Here are 10 crystals of space group R-3m, each with its minimum optical phonon frequency and maximum zone-centre phonon frequency without LO shift as calculated with PET-OMAD-S in UPET 0.3.1.

| crystal | min. optical phonon at Γ (cm⁻¹) | max. phonon at Γ, no LO shift (cm⁻¹) |
|---|---|---|
| LiCoO2 | 246 | 593.5 |
| Hf2BC | 136 | 647.5 |
| RhMo | 114 | 184.3 |
| IrPb | 101 | 154.7 |
| ZnSiN2 | 94 | 733.0 |
| Cu2O | 91 | 704.9 |
| Al4AuPd | 76 | 281.5 |
| RbLuS2 | 67 | 266.7 |
| HgPbS2 | 57 | 226.3 |
| La2ZnAlAg4 | -26 | 241.0 |

The maximum zone-centre phonon frequency without LO shift does not follow the minimum optical phonon frequency in any clear way. The range of maximum zone-centre phonon frequency without LO shift runs from 154.7 cm⁻¹ for IrPb up to 733.0 cm⁻¹ for ZnSiN2.

The table lists imaginary frequencies as negative numbers. A structure with one of them is not stable in this form.